We calculated the maximum atomic spin moment and substitution energy of 9 point defects in crystals that contain aluminium at the r2SCAN level with the unnamed code. The values are listed in the table below.

| crystal | crystal structure | defect | max. spin moment of an atom (μB) | substitution energy (eV) |
|---|---|---|---|---|
| TaAlCo2 | Heusler | Ni-doped, cell of 32 atoms | 1.3 | 0.1 |
| Al6GaP7 | Cm | Ti-doped, cell of 42 atoms | 0.7 | 0.9 |
| AlAgTe2 | I-42d | Ge-doped, cell of 40 atoms | 0.1 | 2.0 |
| AlGaO3 | R-3 | Co-doped, cell of 40 atoms | 2.9 | 3.0 |
| Al3GaO6 | R3 | Ge-doped, cell of 40 atoms | 0.2 | 3.5 |
| AlBO3 | R-3c | Si-doped, cell of 40 atoms | 0.3 | 3.7 |
| MnAlO3 | P-1 | N-doped, cell of 30 atoms | 3.2 | 4.1 |
| ZnAl2O4 | spinel | Ni-doped, cell of 56 atoms | 1.0 | 5.9 |
| Al2GaN3 | P3m1 | Cd-doped, cell of 48 atoms | 0.2 | 6.2 |

For the crystals considered here, knowing the substitution energy gives little indication of the maximum atomic spin moment. The values of maximum atomic spin moment span the interval between 0.1 μB, for Ge-doped AlAgTe2, and 3.2 μB, for N-doped MnAlO3.